Here are 18 crystals of space group R-3 with their minimum direct gaps. The values were calculated with mBJ, using VASP. The structures were not relaxed with the same method. That step had been done with r2SCAN beforehand. Unlike the other columns, the mean atomic mass is simply worked out from the formula and is not a computed result.

| crystal | minimum direct gap (eV) | mean atomic mass (u) |
|---|---|---|
| NbCuO3 | 1.0 | 40.9 |
| TiMnO3 | 2.2 | 30.2 |
| La2TiPbO6 | 2.8 | 62.9 |
| MnGeO3 | 3.2 | 35.1 |
| TiTeH2O6 | 3.5 | 27.3 |
| GaInO3 | 3.9 | 46.5 |
| TiZnO3 | 3.9 | 32.2 |
| In6WO12 | 4.0 | 56.0 |
| ZrTeH2O6 | 4.4 | 31.7 |
| LuInO3 | 4.5 | 67.6 |
| HfTeH2O6 | 4.6 | 40.4 |
| ZnGeO3 | 4.6 | 37.2 |
| Mg6WTeO12 | 4.6 | 32.5 |
| Mg6TeSeO12 | 4.9 | 27.2 |
| ScInO3 | 5.2 | 41.6 |
| C | 5.3 | 12.0 |
| KBaI3 | 5.4 | 111.4 |
| CaMgC2O6 | 7.5 | 18.4 |

I could not find any clear connection between the mean atomic mass and the minimum direct gap in these crystals.

One caution: a calculation of this kind does not show that a crystal can be made. Some of the ones here exist only on paper.